This table holds calculated maximum zone-centre phonon frequency without LO shift, mean nearest-neighbour distance and minimum optical phonon frequency for 14 crystals of space group R3m. The calculations were done in GPAW at the PBE level.

```json
[
  {"crystal": "HgCdTe2", "max. phonon at Γ, no LO shift (cm⁻¹)": 129, "mean nearest-neighbour distance (Å)": 2.86, "min. optical phonon at Γ (cm⁻¹)": 25.10},
  {"crystal": "Cd2TeSe", "max. phonon at Γ, no LO shift (cm⁻¹)": 164, "mean nearest-neighbour distance (Å)": 2.72, "min. optical phonon at Γ (cm⁻¹)": 31.72},
  {"crystal": "HgPbTeS", "max. phonon at Γ, no LO shift (cm⁻¹)": 175, "mean nearest-neighbour distance (Å)": 2.81, "min. optical phonon at Γ (cm⁻¹)": 12.38},
  {"crystal": "ScTaPd2Sn2", "max. phonon at Γ, no LO shift (cm⁻¹)": 219, "mean nearest-neighbour distance (Å)": 2.69, "min. optical phonon at Γ (cm⁻¹)": 81.00},
  {"crystal": "MgZnTe2", "max. phonon at Γ, no LO shift (cm⁻¹)": 254, "mean nearest-neighbour distance (Å)": 2.71, "min. optical phonon at Γ (cm⁻¹)": 40.37},
  {"crystal": "MgHgSe2", "max. phonon at Γ, no LO shift (cm⁻¹)": 260, "mean nearest-neighbour distance (Å)": 2.63, "min. optical phonon at Γ (cm⁻¹)": 34.49},
  {"crystal": "K2ReBr3Cl3", "max. phonon at Γ, no LO shift (cm⁻¹)": 312, "mean nearest-neighbour distance (Å)": 2.70, "min. optical phonon at Γ (cm⁻¹)": -35.63},
  {"crystal": "Sr2ClF3", "max. phonon at Γ, no LO shift (cm⁻¹)": 313, "mean nearest-neighbour distance (Å)": 2.53, "min. optical phonon at Γ (cm⁻¹)": 65.38},
  {"crystal": "Al2AsP", "max. phonon at Γ, no LO shift (cm⁻¹)": 411, "mean nearest-neighbour distance (Å)": 2.41, "min. optical phonon at Γ (cm⁻¹)": 89.80},
  {"crystal": "MgSnN2", "max. phonon at Γ, no LO shift (cm⁻¹)": 649, "mean nearest-neighbour distance (Å)": 2.06, "min. optical phonon at Γ (cm⁻¹)": 122.75},
  {"crystal": "Al2CS", "max. phonon at Γ, no LO shift (cm⁻¹)": 719, "mean nearest-neighbour distance (Å)": 2.05, "min. optical phonon at Γ (cm⁻¹)": 146.86},
  {"crystal": "ZrHfPb2O6", "max. phonon at Γ, no LO shift (cm⁻¹)": 775, "mean nearest-neighbour distance (Å)": 2.12, "min. optical phonon at Γ (cm⁻¹)": -52.98},
  {"crystal": "VGaC2", "max. phonon at Γ, no LO shift (cm⁻¹)": 782, "mean nearest-neighbour distance (Å)": 1.92, "min. optical phonon at Γ (cm⁻¹)": 153.59},
  {"crystal": "CdSiN2", "max. phonon at Γ, no LO shift (cm⁻¹)": 1042, "mean nearest-neighbour distance (Å)": 1.85, "min. optical phonon at Γ (cm⁻¹)": 117.45}
]
```

As a rule, the mean nearest-neighbour distance is smaller where the maximum zone-centre phonon frequency without LO shift is higher, though the rule is not strict. One exception is HgPbTeS. Its maximum zone-centre phonon frequency without LO shift is higher than that of Cd2TeSe (175 cm⁻¹ against 164 cm⁻¹), and still its mean nearest-neighbour distance, at 2.81 Å, is larger than that of Cd2TeSe, at 2.72 Å. The largest mean nearest-neighbour distance in the table belongs to HgCdTe2, at 2.86 Å. The smallest belongs to CdSiN2, at 1.85 Å. In the phonon table, a negative frequency stands for an imaginary one. An imaginary frequency means that the structure is not stable in this form. Keep in mind that such calculations cannot tell us whether every one of these crystals can actually be made. Some are known only on paper.